Here we compare minimum direct gaps for 8 crystals of space group I-4m2 that contain selenium. The values come from calculations with PBE0, run in VASP. The structures were relaxed beforehand with PBEsol, a different method. The formula fixes the mean atomic mass. It is not an output of the calculations.

| crystal | minimum direct gap (eV) | mean atomic mass (u) |
|---|---|---|
| Hg5Te3Se2 | 0.37 | 154.4 |
| MgHg4Se5 | 0.85 | 122.2 |
| Mg5Te3Se2 | 3.57 | 66.2 |
| Mg3Se2S | 4.47 | 43.8 |
| ZrHfSi2Se8 | 2.47 | 79.8 |
| Zn5Te3Se2 | 2.64 | 86.8 |
| Cd3Se2S | 2.34 | 87.9 |
| Zn3Se2S | 3.41 | 64.4 |

Mg3Se2S has the largest minimum direct gap in the table, at 4.47 eV. Hg5Te3Se2 has the smallest minimum direct gap, at 0.37 eV. In most cases, the mean atomic mass is lower when the minimum direct gap is larger. This is a tendency, not a law. Take Mg5Te3Se2 and Zn3Se2S. Mg5Te3Se2 has the larger minimum direct gap, 3.57 eV against 3.41 eV. But its mean atomic mass is higher, 66.2 u against 64.4 u. Split the table in two. The 3 crystals that contain sulfur average 3.41 eV in minimum direct gap, the others 1.98 eV.